## Density and volume per atom for a set of crystals of space group F-43m that contain nitrogen

VASP calculations with PBE gave the density and volume per atom of the 14 crystals of space group F-43m that contain nitrogen in the table. The mean atomic mass is not a calculated result but follows from the formula.

```
crystal  mean atomic mass (u)  density (g/cm³)  volume per atom (Å³)
Zn4SnN                   65.7              6.8                  16.1
La5N                    118.1              6.1                  32.1
Zr5N                     78.4              5.9                  21.9
ZnSn4N                   92.4              5.9                  26.1
Zn4SiN                   50.6              5.7                  14.8
MgSn4N                   85.5              5.5                  25.9
CaGe4N                   57.4              5.1                  18.8
Ga5N                     60.4              4.2                  23.6
Y5N                      76.4              4.1                  30.8
Ge6N                     64.3              4.1                  26.0
Na4IN                    38.8              2.6                  24.8
Al5N                     24.8              2.5                  16.2
C5N                      12.3              2.5                   8.2
Mg5ZrN2                  30.1              2.2                  22.4
```

The density ranges from 2.2 g/cm³ for Mg5ZrN2 to 6.8 g/cm³ for Zn4SnN. In this table, a higher density usually comes with a higher mean atomic mass.

Not every pair fits. Although the density of Zn4SiN is higher than that of Y5N (5.7 g/cm³, 4.1 g/cm³), its mean atomic mass, 50.6 u, is lower than the 76.4 u of Y5N. Although its atoms are heavier, Y5N is less dense than Zn4SiN. The reason is the volume per atom, 30.8 Å³ for Y5N against 14.8 Å³ for Zn4SiN, since density is mean atomic mass over volume per atom. A further exception is Zn4SnN compared with MgSn4N. The density of Zn4SnN (6.8 g/cm³) is higher than that of MgSn4N (5.5 g/cm³), but its mean atomic mass (65.7 u) is lower than that of MgSn4N (85.5 u). The lower density of MgSn4N despite its heavier atoms comes from the room they occupy: 25.9 Å³ per atom, against 16.1 Å³ for Zn4SnN. If the table is split, the 3 crystals that contain zinc come to a mean density of 6.1 g/cm³, the rest to 4.1 g/cm³.